For 15 films with (010) faces, the surface energy and mean nearest-neighbour distance were calculated with PBE, using GPAW 26.7.0, and the results are collected in the following table.

```
crystal       crystal structure    film  surface energy (J/m²)  mean nearest-neighbour distance (Å)
TaNbC2(010)                C2/m   4.7 Å                    3.3                                 2.18
WMo(010)                   Cmmm   4.5 Å                    2.9                                 2.58
TiRe(010)                  Cmmm   9.1 Å                    2.5                                 2.64
TiAl6Mo(010)               C2/m   3.8 Å                    1.8                                 2.62
NiPtGe2(010)             Pmc2_1   6.1 Å                    1.5                                 2.42
TaWO4(010)                 Cmmm  14.2 Å                    1.2                                 1.98
NbAs2(010)                 C2/m   3.4 Å                    1.1                                 2.46
Al3Ag(010)                 C2/m   5.9 Å                    0.9                                 2.73
ZrHfO4(010)              P2_1/m   3.6 Å                    0.8                                 2.00
TiWO4(010)                 Cmmm   6.9 Å                    0.7                                 1.94
CaMgF4(010)                Cmmm   3.6 Å                    0.7                                 2.10
MgSn2O3(010)             P2_1/m   6.0 Å                    0.5                                 2.07
GeSnS2(010)                  Cm   5.9 Å                    0.3                                 2.44
Ge2TeS(010)                  Cm  12.1 Å                    0.2                                 2.53
Pb5TeS4(010)               C2/m   4.3 Å                    0.2                                 2.76
```

The mean nearest-neighbour distance ranges from 1.94 Å for TiWO4(010) to 2.76 Å for Pb5TeS4(010). In this table, the mean nearest-neighbour distance and the surface energy show no clear relation.